**Table of distance to the site's neighbours, density of states near the Fermi level and change in volume per atom for point defects in crystals that contain platinum**

For 7 point defects in crystals that contain platinum, the distance to the site's neighbours, density of states near the Fermi level and change in volume per atom were calculated with r2SCAN+rVV10, using the unnamed plane-wave code, and are collected in the table below.

```
crystal   crystal structure                      defect  mean distance to neighbours (Å)  DOS within 0.4 eV of the Fermi level (states/eV per atom)  change in volume (%)
CoPtO2                 R-3m                      25% Ag                           2.0917                                                      0.186                   1.6
Al2Pt          antifluorite  Ga-doped, cell of 48 atoms                           2.6222                                                      0.352                   0.3
PtSe2             CdI2 type  Hf-doped, cell of 27 atoms                           2.6634                                                      0.077                   7.6
AlCuPt2              P4/mmm  Ag-doped, cell of 32 atoms                           2.7483                                                      0.205                   1.3
La8Pt5Ir                I-4                    12.5% Hf                           2.7687                                                      0.750                  -3.1
AgAu2Pt3                 C2                    16.7% Li                           2.8004                                                      0.559                  -1.2
Nb3Pt                 Pm-3n  Cu-doped, cell of 32 atoms                           2.8422                                                      1.001                  -0.4
```

With 1.001 states/eV per atom, the density of states near the Fermi level of Cu-doped Nb3Pt is the highest in the table. The density of states near the Fermi level of Hf-doped PtSe2, 0.077 states/eV per atom, is the lowest. The change in volume per atom mostly runs against the density of states near the Fermi level: crystals with a higher density of states near the Fermi level generally show a smaller change in volume per atom. The trend does not hold for Cu-doped Nb3Pt and La8Pt5Ir with 12.5% Hf. Although Cu-doped Nb3Pt has the higher density of states near the Fermi level, 1.001 states/eV per atom compared with 0.750 states/eV per atom, its change in volume per atom of -0.4 % is larger than that of La8Pt5Ir with 12.5% Hf, -3.1 %.